Calculations with GPAW at the HSE06@PBE level furnish the band gaps of the 16 crystals that contain zinc collected in the following table. Structural relaxation had been carried out in advance with PBEsol. Unlike the other columns, the mean atomic mass is fixed by the formula alone and was not calculated. The calculations leave open whether every crystal considered here can be produced, and certain of them are known only as hypothetical structures.

```
crystal	band gap (eV)	mean atomic mass (u)
Zn2CdHgTe4 (P3m1)	1.13	119.27
Zn2BeHgTe4 (Pm)	1.70	106.35
Mg2Zn3PbTe6 (P3m1)	1.60	101.46
MgZn3Te4 (I-42m)	2.33	91.36
Mg2ZnTe3 (I-4m2)	2.63	82.80
Zn4Te2SeS (P-42m)	1.87	78.47
Mg3ZnCd2Se6 (Cm)	2.45	69.75
Zn2Cd2SeS3 (Cm)	2.10	66.34
MgZnSi2As4 (I-4)	1.78	55.69
ZnPbSb4O12 (P-31m)	3.05	52.87
Zn4SnS6 (Cc)	2.20	52.05
ZnS (P6_3mc)	3.45	48.72
MgZn5O6 (P3m1)	2.81	37.27
Ca2Zn2SO3 (Pmm2)	2.46	36.37
Mg3Zn2CdO6 (Cm)	3.15	34.34
LiNbZnO4 (P4_122)	4.93	32.75
```

Of the crystals in the table, LiNbZnO4 has the largest band gap, at 4.93 eV, and Zn2CdHgTe4 the smallest, at 1.13 eV. In most cases, the crystal with the larger band gap of a given pair is the one with the lower mean atomic mass. Compare MgZn3Te4 with MgZnSi2As4. With 2.33 eV against 1.78 eV, MgZn3Te4 has a larger band gap, yet its mean atomic mass of 91.36 u is higher than the 55.69 u of MgZnSi2As4.